# Data on crystals of space group I-42d: minimum optical phonon frequency, c-axis lattice thermal conductivity at 300 K and lattice parameter a

The table lists the minimum optical phonon frequency, c-axis lattice thermal conductivity at 300 K and lattice parameter a of 7 crystals of space group I-42d, calculated with r2SCAN in VASP 6.6.1.

| crystal | min. optical phonon at Γ (cm⁻¹) | c-axis lattice thermal conductivity at 300 K (W/(m K)) | a (Å) |
|---|---|---|---|
| Al2CO | 281 | 47.05 | 4.4086 |
| AgBO2 | 108 | 8.15 | 4.6758 |
| Be2SeS | 166 | 60.64 | 5.0198 |
| GaAlP2 | 119 | 44.97 | 5.4617 |
| GaAlAs2 | 90 | 39.29 | 5.6715 |
| Mg2SeS | 97 | 14.26 | 5.7978 |
| MgHgTe2 | 26 | 1.00 | 6.5010 |

At 60.64 W/(m K), the c-axis lattice thermal conductivity at 300 K of Be2SeS is the highest in the table. The lowest is that of MgHgTe2, at 1.00 W/(m K). The minimum optical phonon frequency and the c-axis lattice thermal conductivity at 300 K tend to rise together: a higher minimum optical phonon frequency usually goes with a higher c-axis lattice thermal conductivity at 300 K. AgBO2 departs from this pattern relative to GaAlAs2. Its minimum optical phonon frequency is higher, 108 cm⁻¹ against 90 cm⁻¹, while its c-axis lattice thermal conductivity at 300 K is lower, 8.15 W/(m K) against 39.29 W/(m K). Splitting the table gives a mean c-axis lattice thermal conductivity at 300 K of 43.77 W/(m K) for the 3 crystals that contain aluminium and 21.01 W/(m K) for all others.